### Crystals that contain oxygen: minimum optical phonon frequency, bulk modulus and Young's modulus

This screening covers 13 crystals that contain oxygen. For each crystal, the minimum optical phonon frequency, bulk modulus and Young's modulus were computed at the AM05 level using VASP 6.6.1.

| crystal | structure | min. optical phonon at Γ (cm⁻¹) | bulk modulus (GPa) | Young's modulus (GPa) |
|---|---|---|---|---|
| WO3 | ReO3 type | -279.5 | 246 | 333.56 |
| GaInCu2O4 | P-3m1 | 42.5 | 142 | 118.85 |
| Mg2ZrTiO6 | P4/mmm | -304.0 | 177 | 204.31 |
| La3SnO | Pm-3m | 98.1 | 76 | 100.35 |
| Sr2SiO4 | I4/mmm | 144.0 | 133 | 205.65 |
| La3ZrO | Pm-3m | 85.8 | 67 | 84.02 |
| Be4Te3O | P-43m | 98.5 | 76 | 116.54 |
| TiSiO4 | F-43m | 22.2 | 116 | 72.50 |
| SrMgO2 | P4/mmm | -235.3 | 109 | 177.95 |
| HfGeO4 | I-4m2 | 145.7 | 189 | 165.98 |
| Be4Se3O | P-43m | 144.6 | 95 | 160.10 |
| Sr2TiPbO6 | P4/mmm | -260.1 | 148 | 206.09 |
| SrPbO3 | cubic perovskite | -120.8 | 118 | 161.82 |

The bulk modulus of WO3 is the highest in this set, at 246 GPa. At the other end, La3ZrO has a bulk modulus of 67 GPa. Crystals with a higher Young's modulus tend to have a higher bulk modulus. The trend is not strict. The trend does not hold for SrMgO2 and GaInCu2O4. SrMgO2 has a higher Young's modulus than GaInCu2O4 (177.95 GPa and 118.85 GPa). Its bulk modulus of 109 GPa is still lower than the 142 GPa of GaInCu2O4.

Negative values in the phonon table stand for imaginary frequencies. An imaginary frequency shows that the structure is not stable in this form.